# Crystals of space group Pmmm compared by formation energy, mean nearest-neighbour distance and density

MACE calculations at the MACE-MPA-0 level gave the formation energy, mean nearest-neighbour distance and density of the 13 crystals of space group Pmmm listed here. The column for mean atomic mass is derived from the formula alone.

| crystal | formation energy (eV/atom) | mean atomic mass (u) | mean nearest-neighbour distance (Å) | density (g/cm³) |
|---|---|---|---|---|
| HfSiO4 | −2.989 | 45.10 | 1.895 | 7.122 |
| Hf2SiGeO8 | −2.826 | 48.81 | 1.926 | 7.433 |
| Ca3PbSe4 | −1.661 | 80.41 | 2.994 | 4.824 |
| TaNb3C4 | −0.572 | 63.46 | 2.237 | 9.268 |
| VMnB4 | −0.527 | 24.85 | 1.891 | 5.433 |
| Sn4TeSe2S | −0.384 | 99.06 | 3.000 | 5.800 |
| MnCoPd2 | −0.069 | 81.68 | 2.682 | 9.506 |
| Co3Ni3Mo2 | 0.024 | 68.10 | 2.520 | 9.634 |
| CrFeNi2 | 0.034 | 56.31 | 2.492 | 8.229 |
| MnFeNiCu | 0.058 | 58.26 | 2.566 | 8.032 |
| CoNiPtRu | 0.082 | 103.44 | 2.605 | 13.222 |
| LiTa2Au | 0.182 | 141.45 | 2.676 | 14.290 |
| AlCuRe2 | 0.198 | 115.74 | 2.555 | 13.662 |

The mean nearest-neighbour distance is largest for Sn4TeSe2S (3.000 Å) and smallest for VMnB4 (1.891 Å). The mean atomic mass tends to be higher where the mean nearest-neighbour distance is larger. One exception: Ca3PbSe4 has a larger mean nearest-neighbour distance than AlCuRe2 (2.994 Å against 2.555 Å), while its mean atomic mass is lower (80.41 u against 115.74 u). Another pair runs against the tendency: Sn4TeSe2S has the larger mean nearest-neighbour distance (3.000 Å, against 2.676 Å for LiTa2Au) but the lower mean atomic mass (99.06 u, against 141.45 u). The mean atomic mass of Co3Ni3Mo2 is 68.10 u, that of AlCuRe2 115.74 u, although their mean nearest-neighbour distance is nearly the same (2.520 Å against 2.555 Å).